### Table of electron affinity, ionisation energy and band gap for single layers

This table gives the electron affinity, ionisation energy and band gap for 8 single layers. The values come from calculations with r2SCAN, done in VASP. These calculations start from structures relaxed with PBE.

| crystal | electron affinity (eV) | ionisation energy (eV) | band gap (eV) |
|---|---|---|---|
| MoSe2 | 3.991 | 5.541 | 1.550 |
| TlI | 2.410 | 5.589 | 3.179 |
| WMoSe2S2 | 4.070 | 5.677 | 1.607 |
| MoSeS | 4.172 | 5.795 | 1.645 |
| Ti2Se3S | 5.695 | 6.484 | 0.789 |
| CrBr3 | 4.937 | 7.043 | 2.106 |
| TiS2 | 6.041 | 7.073 | 1.033 |
| PbBr2 | 4.186 | 7.352 | 3.166 |

- Most crystals with a larger electron affinity also have a higher ionisation energy. The rule is not strict.
- Ti2Se3S does not fit the pattern when set beside PbBr2. Its electron affinity is larger (5.695 eV against 4.186 eV). Its ionisation energy is lower (6.484 eV against 7.352 eV).
- The 3 crystals that contain molybdenum have a mean ionisation energy of 5.671 eV. For the others, the mean is 6.708 eV.